# Calculated surface energy, density of states near the Fermi level and work function of films with (100) faces

Below are the surface energy, density of states near the Fermi level and work function of 16 films with (100) faces, obtained from PBE calculations in GPAW 26.7.0.

```
crystal          crystal structure    film  surface energy (J/m²)  DOS within 0.2 eV of the Fermi level (states/eV per atom)  work function (eV)
BaSn(100)                     Cmcm   8.1 Å                    0.7                                                      1.131               3.128
NbMo5(100)                    P2/m   8.3 Å                    3.1                                                      0.872               3.948
MgMnGe(100)                 P4/nmm   3.9 Å                    1.2                                                      0.711               4.015
TiGe2(100)                    Fddd   6.3 Å                    1.5                                                      0.904               4.027
MgMn2Ir(100)                  Ama2   4.5 Å                    1.4                                                      0.971               4.057
Al5Ni(100)                    C2/m  13.3 Å                    0.8                                                      0.455               4.108
MgNi2AgGe2(100)             Pmn2_1   4.0 Å                    1.0                                                      0.639               4.116
TaWSi4(100)                   C2/m   8.0 Å                    2.1                                                      0.596               4.318
LuNi2Ge2(100)               I4/mmm   8.1 Å                    1.4                                                      0.609               4.336
Fe2SiGe(100)                  P2_1   9.1 Å                    1.5                                                      0.907               4.404
Ga3Co(100)                P4_2/mnm  15.7 Å                    1.5                                                      0.505               4.487
Al5Co2Rh3(100)                C2/m  18.0 Å                    2.2                                                      0.401               4.494
Ni2Ge(100)                    Pnma   5.2 Å                    1.2                                                      0.855               4.653
TiFeSb4(100)                  I422   6.6 Å                    0.6                                                      0.854               4.805
NiPtSi2(100)                Pmn2_1  10.6 Å                    1.6                                                      0.366               4.868
CuSe2(100)                    Pnnm  10.1 Å                    0.4                                                      0.617               5.007
```

The surface energy ranges from 0.4 J/m² for CuSe2(100) to 3.1 J/m² for NbMo5(100). Across the table, the surface energy varies without evident dependence on the density of states near the Fermi level. Although the density of states near the Fermi level is almost equal for the two crystals (0.872 states/eV per atom for NbMo5(100), 0.855 states/eV per atom for Ni2Ge(100)), they differ clearly in surface energy (3.1 J/m² against 1.2 J/m²).